For 18 crystals of space group P-4m2, the density and volume per atom were calculated with PET-OMat-S+D3(BJ), using UPET 0.3.1. The table collects the results. Mean atomic masses are given by the formula of each crystal and are not results of the calculations.

```
crystal     density (g/cm³)  mean atomic mass (u)  volume per atom (Å³)
Zn3CdS4                4.36                    55                  20.8
GaInAs2                5.40                    84                  25.7
GaInSb2                5.58                   107                  31.8
BeCdSe2                5.26                    70                  22.1
In2SbAs                5.57                   107                  31.8
Zn2BeHgTe4             6.29                   106                  28.1
SiSnC2                 5.50                    43                  12.9
Cd2TeSe                5.66                   108                  31.6
LiGaS2                 3.03                    35                  19.3
Al2AsP                 3.09                    40                  21.5
ZrHfSe4                6.89                    98                  23.5
AlBP2                  2.66                    25                  15.6
AlBAs2                 4.32                    47                  18.0
MgZnTe2                4.68                    86                  30.6
ZnBeTe2                5.50                    82                  24.9
B2SbP                  5.04                    44                  14.4
GaAlSb2                4.87                    85                  29.0
GaInP2                 4.49                    62                  22.8
```

The density ranges from 2.66 g/cm³ for AlBP2 to 6.89 g/cm³ for ZrHfSe4. There is a tendency for the mean atomic mass to be higher in crystals whose density is higher. Compare SiSnC2 with MgZnTe2: a higher density for SiSnC2 (5.50 g/cm³ against 4.68 g/cm³) comes with a lower mean atomic mass (43 u against 86 u). Volume per atom: 30.6 Å³ for MgZnTe2, 12.9 Å³ for SiSnC2. This explains why MgZnTe2 is less dense than SiSnC2 even with the heavier atoms, because density is mass per atom divided by volume per atom. The 4 crystals that contain aluminium have a mean density of 3.74 g/cm³, the others one of 5.23 g/cm³.